Estimated Vickers hardness and isotopically pure lattice thermal conductivity at 300 K for a set of crystals of space group R3m that contain arsenic

We report here the estimated Vickers hardness and isotopically pure lattice thermal conductivity at 300 K of 12 crystals of space group R3m that contain arsenic. Each value comes from a PBEsol calculation run in VASP 6.6.1.

```json
[
  {"crystal": "AlIn4As5", "estimated Vickers hardness (GPa)": 4, "lattice thermal conductivity at 300 K, single isotopes (W/(m K))": 15.28},
  {"crystal": "In5As3P2", "estimated Vickers hardness (GPa)": 4, "lattice thermal conductivity at 300 K, single isotopes (W/(m K))": 22.19},
  {"crystal": "AlInAs2", "estimated Vickers hardness (GPa)": 5, "lattice thermal conductivity at 300 K, single isotopes (W/(m K))": 19.78},
  {"crystal": "AlGaSbAs", "estimated Vickers hardness (GPa)": 5, "lattice thermal conductivity at 300 K, single isotopes (W/(m K))": 23.08},
  {"crystal": "Al3In2As2P3", "estimated Vickers hardness (GPa)": 6, "lattice thermal conductivity at 300 K, single isotopes (W/(m K))": 17.89},
  {"crystal": "GaAl3As4", "estimated Vickers hardness (GPa)": 6, "lattice thermal conductivity at 300 K, single isotopes (W/(m K))": 36.96},
  {"crystal": "Al4As3P", "estimated Vickers hardness (GPa)": 6, "lattice thermal conductivity at 300 K, single isotopes (W/(m K))": 46.56},
  {"crystal": "Al5As3P2", "estimated Vickers hardness (GPa)": 6, "lattice thermal conductivity at 300 K, single isotopes (W/(m K))": 41.17},
  {"crystal": "Al3Ga2As3P2", "estimated Vickers hardness (GPa)": 7, "lattice thermal conductivity at 300 K, single isotopes (W/(m K))": 31.85},
  {"crystal": "Al4AsP3", "estimated Vickers hardness (GPa)": 7, "lattice thermal conductivity at 300 K, single isotopes (W/(m K))": 44.22},
  {"crystal": "Al3B2As3P2", "estimated Vickers hardness (GPa)": 8, "lattice thermal conductivity at 300 K, single isotopes (W/(m K))": 19.63},
  {"crystal": "AlBSbAs", "estimated Vickers hardness (GPa)": 8, "lattice thermal conductivity at 300 K, single isotopes (W/(m K))": 7.25}
]
```

The isotopically pure lattice thermal conductivity at 300 K ranges from 7.25 W/(m K) for AlBSbAs to 46.56 W/(m K) for Al4As3P. The estimated Vickers hardness does not follow the isotopically pure lattice thermal conductivity at 300 K in any evident way for this set of crystals.